We calculated the density and electronic permittivity of 17 crystals that contain magnesium. The method was PBEsol, and the program was the unnamed code. The results are in the table. We did not calculate the mean atomic mass. We read it off the chemical formula.

```
crystal        structure  density (g/cm³)  mean atomic mass (u)  electronic relative permittivity
Mg3ZnC4N8           R-3m            2.879                    19                               3.8
Mg6SeS5            P-62m            2.969                    32                               5.8
NaMgF3              Pnma            3.063                    21                               2.0
Mg4TeSe2S             Pm            3.217                    52                               4.9
Mg4Se3S            P-6m2            3.226                    46                               5.1
Mg2CdSeS2         Cmc2_1            3.460                    51                               5.0
MgAl2O4           spinel            3.548                    20                               3.1
Mg4CdSe4S           Imm2            3.588                    56                               5.0
MgZn3S4            P-43m            3.616                    44                               5.6
Mg3Zn2CdSe3S3       P31m            3.841                    54                               5.6
MgCd2S3           Cmc2_1            3.989                    58                               5.4
Mg2GaAuS4          I-42m            4.270                    55                               6.3
Mg2SiSnN4           P2_1            4.295                    31                               5.2
MgZnAlCuTe4          I-4            5.005                    86                               8.5
MgBe4CdTe6            P3            5.074                    78                               7.4
Mg2Zn2SiSnO8        Imm2            5.114                    32                               4.0
MgZnIn4O8          F-43m            6.300                    48                               4.4
```

A higher mean atomic mass generally went with a higher electronic permittivity. This was a tendency, not a strict rule. An exception appeared with Mg4CdSe4S. Its mean atomic mass of 56 u exceeded the 32 u of Mg6SeS5. Its electronic permittivity of 5.0 was nonetheless lower than that of Mg6SeS5, which was 5.8. The highest electronic permittivity belonged to MgZnAlCuTe4. It came to 8.5. The lowest belonged to NaMgF3, at 2.0. The mean electronic permittivity was 6.9 for the 3 crystals that contain tellurium. It was 4.7 for all other crystals.